This table covers 12 palladium-doped crystals. For each of them it gives the distance to the site's neighbours, change in volume per atom and substitution energy. The values come from PBEsol calculations run in the unnamed plane-wave code.

```json
[
  {"crystal": "Ta2O5", "crystal structure": "Cmmm", "defect": "Pd-doped, cell of 28 atoms", "mean distance to neighbours (Å)": 1.961, "change in volume (%)": -0.711, "substitution energy (eV)": 10.9},
  {"crystal": "ZrO2", "crystal structure": "P4_2/nmc", "defect": "Pd-doped, cell of 48 atoms", "mean distance to neighbours (Å)": 2.006, "change in volume (%)": 0.523, "substitution energy (eV)": 10.4},
  {"crystal": "SrTiO3", "crystal structure": "I4/mcm", "defect": "Pd-doped, cell of 40 atoms", "mean distance to neighbours (Å)": 1.975, "change in volume (%)": 0.029, "substitution energy (eV)": 8.5},
  {"crystal": "Hf3N4", "crystal structure": "I-43d", "defect": "Pd-doped, cell of 28 atoms", "mean distance to neighbours (Å)": 2.374, "change in volume (%)": 0.505, "substitution energy (eV)": 7.8},
  {"crystal": "Si3N4", "crystal structure": "P31c", "defect": "Pd-doped, cell of 28 atoms", "mean distance to neighbours (Å)": 1.984, "change in volume (%)": 2.530, "substitution energy (eV)": 7.8},
  {"crystal": "RuO2", "crystal structure": "P4_2/mnm", "defect": "Pd-doped, cell of 24 atoms", "mean distance to neighbours (Å)": 2.041, "change in volume (%)": 0.721, "substitution energy (eV)": 1.6},
  {"crystal": "Ti2NiPtSi2", "crystal structure": "Pmn2_1", "defect": "Pd-doped, cell of 24 atoms", "mean distance to neighbours (Å)": 2.690, "change in volume (%)": -0.117, "substitution energy (eV)": 0.5},
  {"crystal": "AlPt3", "crystal structure": "I4/mcm", "defect": "Pd-doped, cell of 32 atoms", "mean distance to neighbours (Å)": 2.745, "change in volume (%)": -0.077, "substitution energy (eV)": 0.1},
  {"crystal": "NiCu", "crystal structure": "P4/mmm", "defect": "Pd-doped, cell of 32 atoms", "mean distance to neighbours (Å)": 2.540, "change in volume (%)": 1.440, "substitution energy (eV)": -0.1},
  {"crystal": "Al2Ni3Cu3", "crystal structure": "P-4m2", "defect": "Pd-doped, cell of 32 atoms", "mean distance to neighbours (Å)": 2.568, "change in volume (%)": 1.373, "substitution energy (eV)": -0.2},
  {"crystal": "SrNi2Ge", "crystal structure": "P6_3/mmc", "defect": "Pd-doped, cell of 32 atoms", "mean distance to neighbours (Å)": 2.526, "change in volume (%)": 0.988, "substitution energy (eV)": -0.3},
  {"crystal": "SrAuSi3", "crystal structure": "I4mm", "defect": "Pd-doped, +0.75% biaxial strain in the (001) plane, cell of 45 atoms", "mean distance to neighbours (Å)": 2.429, "change in volume (%)": -0.113, "substitution energy (eV)": -0.8}
]
```

The change in volume per atom and the substitution energy show no clear relation in this table. The defects are neutral. Their energies refer to atoms exchanged with the pure elements.